We report the calculated mean nearest-neighbour distance, surface energy and minimum direct gap of 11 films with (100) faces. All values come from PBEsol runs in VASP.

\begin{tabular}{lrrrrr}
\hline
crystal & crystal structure & film & mean nearest-neighbour distance (Å) & surface energy (J/m²) & minimum direct gap (eV) \\
\hline
SnPb2TeSe2(100) & Immm & 8.7 Å & 2.86 & 0.3 & 0.270 \\
K3Na2Cl5(100) & Immm & 4.2 Å & 2.77 & 0.2 & 4.797 \\
AgAuTe(100) & Cmcm & 4.4 Å & 2.62 & 0.3 & 2.013 \\
TeSe(100) & C2 & 22.3 Å & 2.62 & 0.5 & 0.482 \\
BaZnAsF(100) & P4/nmm & 6.3 Å & 2.49 & 0.7 & 0.893 \\
SnO2(100) & P4\_2/mnm & 9.5 Å & 2.04 & 1.3 & 1.561 \\
Sc3Ga2N5(100) & C2/m & 9.0 Å & 2.03 & 2.7 & 0.930 \\
ZrHfO4(100) & P2\_1 & 5.0 Å & 2.00 & 1.7 & 3.426 \\
TaAlO4(100) & C2/m & 17.4 Å & 1.86 & 1.6 & 3.829 \\
TiO2(100) & P4\_2/mnm & 9.2 Å & 1.85 & 0.8 & 2.423 \\
ZnSiN2(100) & Pna2\_1 & 7.9 Å & 1.75 & 2.1 & 2.077 \\
\hline
\end{tabular}

- At the extremes of surface energy lie Sc3Ga2N5(100), with 2.7 J/m², and K3Na2Cl5(100), with 0.2 J/m².
- In most cases, the surface energy is lower where the mean nearest-neighbour distance is larger.
- Compared with TiO2(100), Sc3Ga2N5(100) has a larger mean nearest-neighbour distance, 2.03 Å against 1.85 Å, and nevertheless a higher surface energy, 2.7 J/m² against 0.8 J/m².
- A mean surface energy of 0.4 J/m² is found for the 3 crystals that contain tellurium, against 1.4 J/m² for all others.
- The mean nearest-neighbour distance of SnO2(100), 2.04 Å, is close to that of Sc3Ga2N5(100), 2.03 Å. Their surface energies, 1.3 J/m² and 2.7 J/m², are not.